Calculated layer spacing, energy above the bulk, mean nearest-neighbour distance and minimum direct gap of sheets that contain tellurium

For 10 sheets that contain tellurium, the table lists layer spacing, energy above the bulk, mean nearest-neighbour distance and minimum direct gap as calculated at the PBE+D3(BJ) level in GPAW.

| crystal | form | layer spacing (Å) | energy above the bulk (J/m²) | mean nearest-neighbour distance (Å) | minimum direct gap (eV) |
|---|---|---|---|---|---|
| InSb3Te3Se3 | 2 layers | 9.64 | 0.4 | 2.8493 | 0.403 |
| Bi2Te3 | 3 layers | 10.14 | 0.5 | 3.0952 | 0.452 |
| In2Sb2Te3Se3 | 2 layers | 9.64 | 0.4 | 2.8175 | 0.508 |
| Bi5SbTe9 | 2 layers | 10.15 | 0.4 | 3.0632 | 0.540 |
| SbAsTe2S | 3 layers | 9.51 | 0.5 | 2.8251 | 0.564 |
| CuTe2Cl | 2 layers | 5.30 | 0.5 | 2.4332 | 0.692 |
| CdPbTe2 | 3 layers | 8.37 | 0.4 | 2.8866 | 0.900 |
| GaIn3Te4 | 2 layers | 8.59 | 0.3 | 2.7318 | 0.969 |
| In6Te2Se3S | 2 layers | 8.54 | 0.3 | 2.6608 | 1.102 |
| ZrMoTeO8 | 2 layers | 6.32 | 0.5 | 1.8091 | 3.191 |

The layer spacing is largest for Bi5SbTe9 and smallest for CuTe2Cl. I see a general tendency for mean nearest-neighbour distance and layer spacing to increase together. CdPbTe2 goes against this. Its mean nearest-neighbour distance is larger than that of In2Sb2Te3Se3 (2.8866 Å against 2.8175 Å), yet its layer spacing is smaller (8.37 Å against 9.64 Å).